The table below lists the density, maximum zone-centre phonon frequency without LO shift, bulk modulus and Grüneisen parameter of 15 crystals of space group P-3m1, calculated at the PET-OMAD-S level with UPET.

| crystal | density (g/cm³) | max. phonon at Γ, no LO shift (cm⁻¹) | bulk modulus (GPa) | Grüneisen parameter at 300 K |
|---|---|---|---|---|
| K2PdC2 | 2.96 | 1818.3 | 36.38 | 1.15 |
| CaZn2P2 | 4.18 | 290.7 | 71.96 | 1.20 |
| SrMg2Sb2 | 4.27 | 232.9 | 38.37 | 1.43 |
| SrZn2P2 | 4.68 | 311.0 | 68.07 | 1.24 |
| CaZn2As2 | 5.23 | 215.6 | 62.42 | 1.51 |
| BaCd2P2 | 5.69 | 254.3 | 54.50 | 1.27 |
| CaMg2Bi2 | 5.71 | 231.1 | 35.42 | 1.46 |
| Cd2SnS3 | 5.81 | 243.1 | 70.20 | 2.56 |
| SrCd2As2 | 6.13 | 166.8 | 51.51 | 1.40 |
| MgPb2S3 | 6.48 | 298.7 | 60.07 | 2.19 |
| Pb3Te2S | 8.19 | 163.3 | 45.26 | 2.69 |
| NiCuSb2 | 8.48 | 232.1 | 95.95 | 1.91 |
| InAg2Au | 12.08 | 178.0 | 103.49 | 2.98 |
| RhRu | 12.66 | 264.8 | 308.79 | 2.20 |
| AgPt | 16.07 | 184.8 | 181.64 | 2.27 |

Across the table, the density generally follows the Grüneisen parameter: where the Grüneisen parameter is larger, the density is usually higher too. For Cd2SnS3 and NiCuSb2 the tendency does not hold. With 2.56, the Grüneisen parameter of Cd2SnS3 is larger than the 1.91 of NiCuSb2, yet its density, 5.81 g/cm³, is lower than 8.48 g/cm³.